**Calculated distance to the site's neighbours and maximum atomic spin moment of point defects in crystals that contain titanium**

This table gives calculated distance to the site's neighbours and maximum atomic spin moment for 10 point defects in crystals that contain titanium. The method is PBEsol, and the calculations were done in VASP 6.6.1.

| crystal | crystal structure | defect | mean distance to neighbours (Å) | max. spin moment of an atom (μB) |
|---|---|---|---|---|
| Ti2ZnCdO6 | R3 | Ga-doped, cell of 40 atoms | 2.055 | 0.1 |
| ZrHf2TiO8 | P-42m | Ta-doped, cell of 24 atoms | 2.155 | 0.4 |
| BaSrTi2O6 | P4mm | 8.33% N | 1.935 | 0.4 |
| HfTi3O8 | C222 | N-doped, cell of 36 atoms | 2.049 | 0.5 |
| TiSiO4 | P321 | Ag-doped, cell of 36 atoms | 2.016 | 0.8 |
| TiCo2Sn | Heusler | Al-doped, cell of 32 atoms | 2.512 | 1.0 |
| TiCrB4 | P6/mmm | Mg-doped, cell of 24 atoms | 2.366 | 1.1 |
| TiAlCu2 | Heusler | 25% V | 2.566 | 1.5 |
| TiVO4 | Cmmm | 25% Cl | 2.441 | 1.6 |
| TiAl3 | C2/m | Mn-doped, cell of 24 atoms | 2.767 | 2.3 |

At one end of the distance to the site's neighbours column stands Mn-doped TiAl3 with 2.767 Å. At the other end stands BaSrTi2O6 with 8.33% N with 1.935 Å. The maximum atomic spin moment mostly follows the distance to the site's neighbours. A larger distance to the site's neighbours usually comes with a larger maximum atomic spin moment. Not every crystal fits. Ta-doped ZrHf2TiO8 has the larger distance to the site's neighbours (2.155 Å, against 2.016 Å for Ag-doped TiSiO4) but the smaller maximum atomic spin moment (0.4 μB, against 0.8 μB). Of the crystals listed, 6 contain oxygen. Their mean distance to the site's neighbours is 2.108 Å, while the remaining crystals average 2.553 Å.